**Exercise: comparing elastic constant C13, mean nearest-neighbour distance and elastic constant C44 across crystals of four elements**

Here we look at 16 crystals of four elements. Their elastic constant C13, mean nearest-neighbour distance and elastic constant C44 were calculated with PET-MAD-S 1.6+D3(BJ), using UPET 0.3.1, and are collected in the table. The mean atomic mass is not a result of the calculations. It follows directly from the chemical formula.

```
crystal             mean atomic mass (u)  C13 (GPa)  mean nearest-neighbour distance (Å)  C44 (GPa)
ScAlGaN3 (I4mm)                       31      154.6                                2.014        198
YSc3Al4N8 (R-3m)                      28       78.2                                2.109        154
YScAlN3 (P3m1)                        34       81.2                                2.207        137
YAlInN3 (P3m1)                        45       97.0                                2.228        108
Al3GaIn2N6 (P31m)                     39      103.4                                1.932         78
Al2InP2N (P3m1)                       41       62.6                                2.240         41
AlIn4Sb2P3 (R3m)                      82       34.4                                2.539         23
AlCd2AgTe4 (I-42m)                   109       38.7                                2.689         20
CdHgSeS (P3m1)                       106       40.0                                2.570         12
ZnHgBiI (P3m1)                       150       17.1                                2.731         11
HfGeSeS3 (P3m1)                       71        9.2                                2.501          8
Zn3CdBr2Cl6 (P3m1)                    57        8.7                                2.534          7
ZnCdAsBr (R3m)                        83       17.7                                2.486          5
MgZnAsI (P3m1)                        73        7.6                                2.542          4
NaGaTeS (R3m)                         63       17.1                                2.406          2
SrPbI2F2 (R-3m)                       98        8.6                                2.850          2
```

The elastic constant C13 ranges from 7.6 GPa for MgZnAsI up to 154.6 GPa for ScAlGaN3. Crystals with a higher elastic constant C13 mostly have a higher elastic constant C44 as well.

A case that runs against it is Al3GaIn2N6, whose elastic constant C13 of 103.4 GPa exceeds the 78.2 GPa of YSc3Al4N8, while its elastic constant C44 of 78 GPa is lower than the value for YSc3Al4N8, 154 GPa. We see the same departure from the trend for NaGaTeS and Zn3CdBr2Cl6. Although NaGaTeS has a higher elastic constant C13 than Zn3CdBr2Cl6 (17.1 GPa versus 8.7 GPa), its elastic constant C44 (2 GPa) is lower than that of Zn3CdBr2Cl6 (7 GPa). If we separate the 6 crystals that contain nitrogen from the rest, the mean elastic constant C13 is 96.2 GPa for the first group and 19.9 GPa for the second.